Table of volume per atom and density for crystals that contain arsenic

Here is a table of 13 crystals that contain arsenic with their volume per atom and density, all calculated with PET-OMat-S+D3(BJ) in UPET.

| crystal | volume per atom (Å³) | density (g/cm³) |
|---|---|---|
| Sr3AsCl3 (Pm-3m) | 31.6 | 3.3 |
| Cs2BiAsO4 (C2) | 23.3 | 5.5 |
| Ga3AsN4 (P3m1) | 12.5 | 5.6 |
| As2Se3 (Pnma) | 23.7 | 5.4 |
| Bi4AsTeSe3Br (Cm) | 29.8 | 7.5 |
| CdAsP (I2_12_12_1) | 23.2 | 5.2 |
| GaInBiAs (R3m) | 30.3 | 6.4 |
| In5As3P2 (C2) | 27.3 | 5.2 |
| AlGa4In2As7 (Imm2) | 24.4 | 5.1 |
| CaMg2BiAs (P3m1) | 25.8 | 4.8 |
| GaAsTeSe2 (Cm) | 23.5 | 6.1 |
| Al3AsP2 (Pmm2) | 21.0 | 2.9 |
| Ga4InSbAs4 (R3m) | 25.2 | 5.4 |

Looking at the density, the range runs from 2.9 g/cm³ for Al3AsP2 up to 7.5 g/cm³ for Bi4AsTeSe3Br. In this table there is no clear relation between the volume per atom and the density. Keep in mind that density is just the mean atomic mass divided by the volume per atom. If the mass is in u and the volume in Å³, a factor of 1.6605 gives g/cm³. Averaged over the 3 entries that contain selenium, the density is 6.3 g/cm³, compared with 4.9 g/cm³ for the remaining ones.